Calculated mean nearest-neighbour distance and formation energy of crystals that contain technetium

The table below lists the mean nearest-neighbour distance and formation energy of 7 crystals that contain technetium, which I calculated with r2SCAN in VASP 6.6.1.

| crystal | structure | mean nearest-neighbour distance (Å) | formation energy (eV/atom) |
|---|---|---|---|
| KTcSe4 | I4_1/a | 2.452 | −0.46 |
| TcW3 | Pm-3n | 2.565 | 0.06 |
| KTcS4 | I4_1/a | 2.322 | −0.59 |
| NiTc3 | Cu3Au type | 2.653 | 0.00 |
| Sr3Tc2O8 | R-3m | 1.966 | −2.30 |
| TcN | NiAs type | 2.146 | −0.03 |
| KTcO4 | I4_1/a | 1.889 | −1.92 |

If we sort the table by mean nearest-neighbour distance, KTcO4 comes at one end with 1.889 Å and NiTc3 at the other with 2.653 Å. If I compare two crystals from the table, the one with the higher formation energy more often than not has the larger mean nearest-neighbour distance. Compare TcW3 and NiTc3. The formation energy is 0.06 eV/atom for TcW3 and 0.00 eV/atom for NiTc3, the mean nearest-neighbour distance 2.565 Å and 2.653 Å. Here the crystal with the higher formation energy has the smaller mean nearest-neighbour distance, contrary to the trend. Down the group, the mean nearest-neighbour distance goes up without a break: KTcO4 1.889 Å, KTcS4 2.322 Å, KTcSe4 2.452 Å.